**Computed values of shear modulus and bulk modulus in crystals that contain bromine**

Each row of the table is one of 20 crystals that contain bromine. The columns hold shear modulus and bulk modulus. These were obtained from calculations with PET-OMAD-S in UPET 0.3.1.

<table>
<tr><th>crystal</th><th>structure</th><th>shear modulus (GPa)</th><th>bulk modulus (GPa)</th></tr>
<tr><td>Rb4Br3F</td><td>Pm-3m</td><td>8.3</td><td>15</td></tr>
<tr><td>Ca6As2Br3Cl3</td><td>P4mm</td><td>25.4</td><td>39</td></tr>
<tr><td>TlBr</td><td>rock salt</td><td>6.7</td><td>22</td></tr>
<tr><td>RbKBr2</td><td>P4/mmm</td><td>7.3</td><td>14</td></tr>
<tr><td>InAgPBr</td><td>P2/m</td><td>17.5</td><td>61</td></tr>
<tr><td>Ag2BrCl</td><td>P4/mmm</td><td>8.9</td><td>52</td></tr>
<tr><td>KInBr2</td><td>P-3m1</td><td>5.7</td><td>18</td></tr>
<tr><td>CsSnBrCl2</td><td>P4/mmm</td><td>9.7</td><td>24</td></tr>
<tr><td>CsRbSnBr6</td><td>F-43m</td><td>6.3</td><td>11</td></tr>
<tr><td>La2GaBiBr3</td><td>P4/mmm</td><td>15.4</td><td>43</td></tr>
<tr><td>CsRbZrI3Br3</td><td>C2</td><td>4.6</td><td>10</td></tr>
<tr><td>Cs2BrCl</td><td>Heusler</td><td>8.8</td><td>17</td></tr>
<tr><td>Ba5Br8Cl2</td><td>P4/n</td><td>10.3</td><td>24</td></tr>
<tr><td>Tl2BrCl</td><td>Fd-3m</td><td>7.0</td><td>22</td></tr>
<tr><td>Rb6BrCl5</td><td>Cmmm</td><td>10.8</td><td>19</td></tr>
<tr><td>Sr5Br8Cl2</td><td>P4/n</td><td>14.2</td><td>29</td></tr>
<tr><td>AgBr</td><td>rock salt</td><td>9.4</td><td>51</td></tr>
<tr><td>CsKBr2</td><td>P4/mmm</td><td>6.3</td><td>12</td></tr>
<tr><td>Cs2SnPbBrCl5</td><td>P4/mmm</td><td>10.1</td><td>24</td></tr>
<tr><td>CsCaIBr2</td><td>P4/mmm</td><td>9.9</td><td>20</td></tr>
</table>

Crystals with a higher shear modulus mostly have a higher bulk modulus as well. Compare Rb6BrCl5 with Ag2BrCl. The shear modulus is 10.8 GPa for Rb6BrCl5 and 8.9 GPa for Ag2BrCl, so it is higher for Rb6BrCl5. The bulk modulus is 19 GPa for Rb6BrCl5 and 52 GPa for Ag2BrCl, which is lower for Rb6BrCl5.